The table lists the density and Poisson's ratio of 6 crystals of space group R-3m, calculated with optB88-vdW in SIESTA.

\begin{tabular}{lrr}
\hline
crystal & density (g/cm³) & Poisson's ratio \\
\hline
MgCl2 & 2.35 & 0.2719 \\
ZnCl2 & 3.51 & 0.3038 \\
CdCl2 & 4.05 & 0.3047 \\
Ge2SeS & 4.76 & 0.2010 \\
HgCl2 & 5.70 & 0.3315 \\
SrPbF4 & 6.12 & 0.3554 \\
\hline
\end{tabular}

- SrPbF4 has the highest density in the table (6.12 g/cm³). The lowest belongs to MgCl2 (2.35 g/cm³).
- As a rule, the density is higher where the Poisson's ratio is higher, with some exceptions.
- ZnCl2 runs against this: its Poisson's ratio is higher than that of Ge2SeS (0.3038 against 0.2010), yet its density is lower (3.51 g/cm³ against 4.76 g/cm³).